For 10 crystals of space group P3m1, minimum optical phonon frequency, density and maximum zone-centre phonon frequency without LO shift were calculated with PBEsol+D3(BJ) in GPAW and are tabulated below.

| crystal | min. optical phonon at Γ (cm⁻¹) | density (g/cm³) | max. phonon at Γ, no LO shift (cm⁻¹) |
|---|---|---|---|
| GaBP2 | 103 | 3.821 | 720 |
| Al2InBP4 | 46 | 3.331 | 690 |
| GaBSbP | 70 | 5.196 | 685 |
| BeCdSeS | 67 | 4.870 | 530 |
| Al2GaP3 | 77 | 2.985 | 455 |
| Al3AsP2 | 72 | 2.899 | 447 |
| GaInP2 | 56 | 4.588 | 371 |
| Zn4TeSe2S | 34 | 5.439 | 330 |
| Ga4Te2SeS | 26 | 5.349 | 309 |
| ZnCdSe2 | 37 | 5.736 | 222 |

Extremes of density: ZnCdSe2 at 5.736 g/cm³ and Al3AsP2 at 2.899 g/cm³. Where the density is higher, the minimum optical phonon frequency is usually lower. The trend does not hold for GaBSbP and Al2InBP4: with a higher density (5.196 g/cm³ against 3.331 g/cm³), GaBSbP has a higher minimum optical phonon frequency (70 cm⁻¹ against 46 cm⁻¹). The 3 crystals that contain aluminium have a mean density of 3.072 g/cm³, against 5.000 g/cm³ for the rest.